**Crystals that contain oxygen, calculated maximum atomic spin moment and degree of spin polarisation near the Fermi level**

Calculated values (r2SCAN, the unnamed code) of the maximum atomic spin moment and degree of spin polarisation near the Fermi level are tabulated for 13 crystals that contain oxygen. The mean atomic mass requires no calculation beyond the formula.

| crystal | max. spin moment of an atom (μB) | degree of spin polarisation (%) | mean atomic mass (u) |
|---|---|---|---|
| Ba2FeMoO6 (Fm-3m) | 3.740 | 100 | 52.2 |
| Ba2Fe2Se2OF2 (I4/mmm) | 3.468 | 100 | 66.5 |
| Ba2Fe2H2Se2O (I4/mmm) | 3.465 | 100 | 62.5 |
| BiFeO3 (cubic perovskite) | 3.359 | 43 | 62.6 |
| Ba2FeBiO6 (Fm-3m) | 2.833 | 56 | 63.5 |
| CrAg2O2 (P-3m1) | 2.444 | 85 | 59.9 |
| Fe4C3O (R-3m) | 1.925 | 59 | 34.4 |
| NiMoO3 (R-3) | 1.489 | 77 | 40.5 |
| VPO4 (Cmmm) | 1.466 | 85 | 24.3 |
| Ca2CuOsO6 (Fm-3m) | 0.957 | 29 | 43.0 |
| CaIr2O6 (P-31m) | 0.918 | 82 | 57.8 |
| MgCdCu2O4 (Pm) | 0.683 | 100 | 41.0 |
| SrHfTi2O6 (R32) | 0.589 | 86 | 45.8 |

No clear relation between the maximum atomic spin moment and the degree of spin polarisation near the Fermi level is seen in this table.